**A look at maximum atomic spin moment, gap between filled and empty levels and maximum atomic orbital moment across point defects in crystals that contain oxygen**

Here are 11 point defects in crystals that contain oxygen, and for each one we've got the maximum atomic spin moment, gap between filled and empty levels and maximum atomic orbital moment, computed with PBEsol+SOC using VASP 6.6.1. All structures had already been relaxed with r2SCAN before these calculations.

```
crystal  crystal structure                             defect  max. spin moment of an atom (μB)  gap between filled and empty levels (eV)  max. orbital moment of an atom (μB)
MgO              rock salt         Au-doped, cell of 32 atoms                              0.49                                       0.5                                0.310
BaNiO2                Cmcm                             25% Al                              0.36                                       0.0                                0.012
YAlO3                 Pnma                            4.17% P                              0.30                                       0.5                                0.004
Al2O3                 Pbcn         Zr-doped, cell of 40 atoms                              0.67                                       0.1                                0.032
LiO               P6_3/mmc         Be-doped, cell of 32 atoms                              0.37                                       0.4                                0.002
HfO2                P2_1/c                             25% Cd                              0.42                                       0.0                                0.011
ZrO2              P4_2/nmc          W-doped, cell of 24 atoms                              1.44                                       0.7                                0.229
Ta2O5                 Cmmm                           8.33% Pd                              0.25                                       0.0                                0.009
SrTiO3              I4/mcm         Mn-doped, cell of 40 atoms                              2.59                                       1.4                                0.023
PbTiO3                P4mm         Rh-doped, cell of 40 atoms                              0.67                                       0.0                                0.538
Mg6NiO8              Fm-3m  Mg interstitial, cell of 31 atoms                              0.78                                       0.1                                0.110
```

Roughly speaking, crystals with a larger maximum atomic orbital moment tend to have a larger maximum atomic spin moment too. It doesn't hold for Au-doped MgO compared with Mn-doped SrTiO3. Its maximum atomic orbital moment is larger (0.310 μB against 0.023 μB), yet its maximum atomic spin moment, at 0.49 μB, is smaller than that of Mn-doped SrTiO3, at 2.59 μB.

Likewise, for Ta2O5 with 8.33% Pd and Be-doped LiO the maximum atomic orbital moment is larger for Ta2O5 with 8.33% Pd (0.009 μB vs. 0.002 μB), while the maximum atomic spin moment of Ta2O5 with 8.33% Pd is smaller, 0.25 μB against 0.37 μB. The largest maximum atomic spin moment in the table belongs to Mn-doped SrTiO3, at 2.59 μB, and the smallest to Ta2O5 with 8.33% Pd, at 0.25 μB.